Here we look at 13 films that contain zinc. For each of them the table gives the density of states near the Fermi level and work function, calculated with PBEsol in GPAW 26.7.0.

\begin{tabular}{lrrrr}
\hline
crystal & crystal structure & film & DOS within 0.2 eV of the Fermi level (states/eV per atom) & work function (eV) \\
\hline
Ti2ZnAg(110) & P4/mmm & 8.0 Å & 1.02 & 3.984 \\
MgZn2CuO4(010) & – & 11 Å, Cu at the surface & 0.31 & 6.033 \\
Zn3TeO2(10-10) & – & 8 Å, Te at the surface & 0.16 & 3.558 \\
Sc3Ta3Zn2AlGa3(110) & – & 7 Å, Zn at the surface & 0.97 & 4.053 \\
Zn2GaInNi4(110) & – & 8 Å, In at the surface & 0.55 & 4.507 \\
Na3Zn5In2Sb5(100) & – & 11 Å, In at the surface & 0.23 & 4.368 \\
ZnCu2(100) & I4/mmm & 6.6 Å & 0.35 & 4.292 \\
ZnFeNi2(110) & Pmmm & 6.1 Å & 0.75 & 4.952 \\
Li6ZnAg(10-10) & R-3m & 6.5 Å & 0.41 & 2.898 \\
ZnGaNi2(110) & P4/mmm & 10.1 Å & 0.56 & 4.850 \\
Zr3TiZnPt(100) & – & 11 Å, Ti at the surface & 1.29 & 3.844 \\
Ca3ZnAg2(001) & – & 14 Å, Zn at the surface & 0.71 & 3.118 \\
SrZnGaPt(11-20) & R3m & 10.9 Å & 0.55 & 3.631 \\
\hline
\end{tabular}

The density of states near the Fermi level and the work function seem to vary independently of each other in this table. The density of states near the Fermi level of Zr3TiZnPt(100), 1.29 states/eV per atom, is the highest in the table, while that of Zn3TeO2(10-10), 0.16 states/eV per atom, is the lowest.